The table gives calculated values for 8 chlorine-doped crystals. It shows the maximum atomic spin moment and maximum gap near the Fermi level. We used PBE in CP2K for all of them. The structures used here come from an earlier relaxation with PBEsol.

```
crystal    crystal structure                      defect  max. spin moment of an atom (μB)  max. gap near the Fermi level (eV)
Cs6ZnSnS6                 Cm  Cl-doped, cell of 28 atoms                             0.447                               0.808
NbVO5                     Cc  Cl-doped, cell of 28 atoms                             0.817                               1.437
LiO                    P-62m  Cl-doped, cell of 36 atoms                             0.091                               2.076
HfTiO4                Pmn2_1  Cl-doped, cell of 24 atoms                             0.437                               2.981
Ta2O5                   Pbam  Cl-doped, cell of 28 atoms                             0.338                               3.054
ZrO2                P4_2/nmc  Cl-doped, cell of 24 atoms                             0.504                               3.271
Si2N2O                Cmc2_1  Cl-doped, cell of 30 atoms                             0.410                               3.610
LuScSi2O7                 C2  Cl-doped, cell of 33 atoms                             0.511                               3.896
```

The maximum gap near the Fermi level is largest for Cl-doped LuScSi2O7, at 3.896 eV. It is smallest for Cl-doped Cs6ZnSnS6, at 0.808 eV. There is no clear trend between maximum gap near the Fermi level and maximum atomic spin moment in this set of crystals.